The densities of states near the Fermi level of 13 crystals of space group C2 were calculated with PBEsol, using SIESTA 5.4.2, and are collected in the table. All structures were first relaxed using r2SCAN. The mean atomic mass needs no calculation beyond the formula itself.

```
crystal     mean atomic mass (u)  DOS within 0.2 eV of the Fermi level (states/eV per atom)
AgAuPb3                   185.29                                                       0.43
AgAuSn3                   132.19                                                       0.37
In3AgAu                   129.86                                                       0.39
Hg2Ge2Sb3P                117.84                                                       0.03
AuPd5C2                    94.14                                                       0.33
Pd5PtC2                    93.90                                                       0.46
CoPd5C2                    76.88                                                       0.54
NiPd5C2                    76.85                                                       0.46
HfTiSi3Ge                  63.87                                                       0.35
TiNbSi2Ge2                 57.03                                                       0.29
Si3Sn                      50.74                                                       0.17
Ti5NbC2N2                  38.43                                                       0.61
Si3C                       24.07                                                       0.26
```

Ti5NbC2N2 has the highest density of states near the Fermi level in the table (0.61 states/eV per atom) and Hg2Ge2Sb3P the lowest (0.03 states/eV per atom). No clear link between the mean atomic mass and the density of states near the Fermi level can be seen here. For the 3 crystals that contain germanium, the mean density of states near the Fermi level is 0.22 states/eV per atom. The remaining crystals give 0.40 states/eV per atom.